Minimum direct gaps of crystals of three elements

We calculated the minimum direct gaps of 12 crystals of three elements with vdW-DF-C09, using SIESTA. The results are summarized in the table. These calculations start from structures that had already been relaxed with PBEsol. The mean atomic mass is not a result of the calculations. It follows directly from the formula.

| crystal | structure | minimum direct gap (eV) | mean atomic mass (u) |
|---|---|---|---|
| RbMnSb | P4/nmm | 0.74 | 87.4 |
| RbLuTe2 | I4/mcm | 1.66 | 128.9 |
| CsPbCl3 | cubic perovskite | 1.90 | 89.3 |
| ZrTiO4 | Cmmm | 2.23 | 33.8 |
| SrZnO2 | Pnma | 2.35 | 46.2 |
| CsPbF3 | cubic perovskite | 2.68 | 79.4 |
| YNbO4 | P2_1 | 2.79 | 41.0 |
| KAlSe2 | C2/c | 2.86 | 56.0 |
| LiIO3 | P6_3 | 3.32 | 36.4 |
| Mg3ZnO4 | R-3m | 3.40 | 25.3 |
| Al7InN8 | P4/mmm | 3.58 | 26.0 |
| ScAlO3 | R3c | 4.88 | 24.0 |

In most cases, a crystal whose mean atomic mass is higher has a smaller minimum direct gap. The trend does not hold for KAlSe2 and ZrTiO4. Although KAlSe2 has a higher mean atomic mass (56.0 u versus 33.8 u), its minimum direct gap is larger, at 2.86 eV compared with 2.23 eV. At 4.88 eV, the minimum direct gap of ScAlO3 is the largest in the set. At the other end is RbMnSb, with 0.74 eV. Of the crystals listed, 3 contain aluminium. Their mean minimum direct gap is 3.77 eV, compared with 2.34 eV for the others.